Results for crystals that contain phosphorus: mean nearest-neighbour distance, bulk modulus, Poisson's ratio and maximum zone-centre phonon frequency without LO shift

The table lists mean nearest-neighbour distance, bulk modulus, Poisson's ratio and maximum zone-centre phonon frequency without LO shift for 21 crystals that contain phosphorus, calculated with GFN1-xTB in tblite.

| crystal | mean nearest-neighbour distance (Å) | bulk modulus (GPa) | Poisson's ratio | max. phonon at Γ, no LO shift (cm⁻¹) |
|---|---|---|---|---|
| B2AsP (P-4m2) | 2.0038 | 157 | 0.174 | 742.94 |
| B4SbAsP2 (Cm) | 2.0098 | 149 | 0.190 | 763.70 |
| Ga5InP6 (Cm) | 2.4386 | 71 | 0.278 | 358.17 |
| Al6AsP5 (P3m1) | 2.3970 | 69 | 0.280 | 430.66 |
| Al3AsP2 (Cc) | 2.3888 | 69 | 0.282 | 401.66 |
| AlGa3InP5 (R3m) | 2.4281 | 71 | 0.283 | 395.85 |
| Al3Ga2InP6 (Cm) | 2.4122 | 70 | 0.283 | 403.06 |
| Al5As2P3 (C2) | 2.3883 | 69 | 0.285 | 406.20 |
| Ga4SbAs2P (Pmm2) | 2.4866 | 59 | 0.286 | 300.96 |
| GaInP2 (P-4m2) | 2.4621 | 72 | 0.299 | 334.09 |
| Al3As2P (P6_3mc) | 2.3941 | 68 | 0.302 | 428.79 |
| Al6GaAs6P (Cm) | 2.4047 | 66 | 0.304 | 408.41 |
| Al4SbP3 (Amm2) | 2.3936 | 72 | 0.304 | 415.69 |
| Al3InP4 (P-43m) | 2.4272 | 69 | 0.304 | 360.39 |
| Al7As2P3N2 (Imm2) | 2.2520 | 73 | 0.309 | 438.23 |
| Al5InAs3P3 (Cm) | 2.3963 | 66 | 0.309 | 416.45 |
| AlIn2P3 (P3m1) | 2.4867 | 68 | 0.327 | 368.43 |
| AlGa3In2P6 (Cm) | 2.4857 | 61 | 0.338 | 341.78 |
| AlIn4AsP4 (Imm2) | 2.5248 | 66 | 0.343 | 367.30 |
| In5As4P (I-4) | 2.6059 | 55 | 0.369 | 325.54 |
| In3As2P (P6_3mc) | 2.6034 | 58 | 0.370 | 339.74 |

In most cases a higher bulk modulus comes with a lower Poisson's ratio. Not every pair follows this. For Al7As2P3N2 the bulk modulus is 73 GPa, for Al6AsP5 it is 69 GPa, yet the Poisson's ratio of Al7As2P3N2, at 0.309, is higher than the 0.280 of Al6AsP5. The 11 crystals that contain indium have a mean Poisson's ratio of 0.318. The others average 0.272. The Poisson's ratio ranges from 0.174 for B2AsP to 0.370 for In3As2P.